Films that contain tellurium and their mean nearest-neighbour distance, electron affinity and band gap

For 7 films that contain tellurium we ran PBEsol calculations in GPAW 26.7.0. The table shows the resulting mean nearest-neighbour distance, electron affinity and band gap.

| crystal | crystal structure | film | mean nearest-neighbour distance (Å) | electron affinity (eV) | band gap (eV) |
|---|---|---|---|---|---|
| CaTe(001) | rock salt | 15.7 Å | 3.11 | 3.09 | 1.538 |
| ZnHgTeSe(11-20) | R3m | 6.4 Å | 2.53 | 4.07 | 1.209 |
| SrTe(110) | rock salt | 4.7 Å | 3.14 | 2.34 | 2.297 |
| YCuTe2(11-20) | P3m1 | 4.3 Å | 2.62 | 3.59 | 1.464 |
| HgTe(10-10) | wurtzite | 8.0 Å | 2.75 | 4.21 | 0.700 |
| GaCuTeSe(010) | Cc | 4.1 Å | 2.40 | 3.82 | 1.523 |
| Zn5HgTe6(010) | Cm | 13.0 Å | 2.61 | 3.74 | 1.335 |

The largest electron affinity in the table belongs to HgTe(10-10) (4.21 eV). The smallest electron affinity belongs to SrTe(110) (2.34 eV). Crystals with a larger band gap tend to have a smaller electron affinity, though not in every case. Not every pair follows this. For GaCuTeSe(010) the band gap is 1.523 eV and the electron affinity is 3.82 eV. For YCuTe2(11-20) they are 1.464 eV and 3.59 eV. So the larger band gap here comes with the larger electron affinity. The 3 crystals that contain mercury have a mean electron affinity of 4.01 eV. For the others the mean is 3.21 eV.